# Electron affinity and minimum direct gap of sheets that contain selenium

Values of electron affinity and minimum direct gap for 10 sheets that contain selenium are given below. They were calculated with GPAW at the PBE0@PBE level. Before these calculations, all structures had been relaxed with PBE+D3(BJ).

```
crystal             form  electron affinity (eV)  minimum direct gap (eV)
Zr3Se2S4        2 layers                   4.585                     2.43
ZrHf2Se4S2      2 layers                   4.498                     2.13
WMoSe4          3 layers                   3.311                     2.36
Ga3TeSe2    single layer                   3.211                     3.29
ZrHfSeS3        2 layers                   4.548                     2.35
Ga4TeSe2S       2 layers                   3.256                     2.78
Bi4Se3S3    single layer                   4.659                     2.48
SnSe2           3 layers                   4.830                     2.21
Hf2SnSe3S3      2 layers                   4.931                     2.34
MoSeS           2 layers                   3.055                     2.81
```

The minimum direct gap ranges from 2.13 eV for ZrHf2Se4S2 to 3.29 eV for Ga3TeSe2. Where the minimum direct gap is larger, the electron affinity is mostly smaller. An exception: Bi4Se3S3 has a larger minimum direct gap than ZrHf2Se4S2 (2.48 eV against 2.13 eV), yet its electron affinity of 4.659 eV is larger than the 4.498 eV of ZrHf2Se4S2. The minimum direct gap is 2.36 eV for WMoSe4 and 2.35 eV for ZrHfSeS3, almost equal. The electron affinity, however, is 3.311 eV and 4.548 eV. Splitting the table, the 3 crystals that contain hafnium average 2.27 eV in minimum direct gap. The others average 2.62 eV.